The table below gives calculated minimum optical phonon frequency, volume per atom and formation energy for 6 crystals of space group I4/mmm, obtained with SevenNet-l3i5 as implemented in SevenNet 0.13.0.

| crystal | min. optical phonon at Γ (cm⁻¹) | volume per atom (Å³) | formation energy (eV/atom) |
|---|---|---|---|
| NbSi2 | 297 | 14.6 | −0.478 |
| K2MgF4 | 107 | 15.5 | −3.182 |
| K2ZnF4 | 94 | 16.3 | −2.667 |
| Mg2Al5 | 50 | 18.0 | 0.007 |
| YAu2P2 | −57 | 18.7 | −0.464 |
| Hf2Au | 74 | 20.6 | −0.445 |

In most cases, the entries with a higher minimum optical phonon frequency are those with a lower formation energy. The trend does not hold for NbSi2 and K2MgF4. Although NbSi2 has the higher minimum optical phonon frequency of the two (297 cm⁻¹ versus 107 cm⁻¹), its formation energy of −0.478 eV/atom is higher than that of K2MgF4 (−3.182 eV/atom). Mg2Al5 has the highest formation energy of all entries, at 0.007 eV/atom. At the other end is K2MgF4, with −3.182 eV/atom.

In the phonon frequency table, a negative entry stands for an imaginary frequency. Such a frequency means that the structure is unstable in the form given.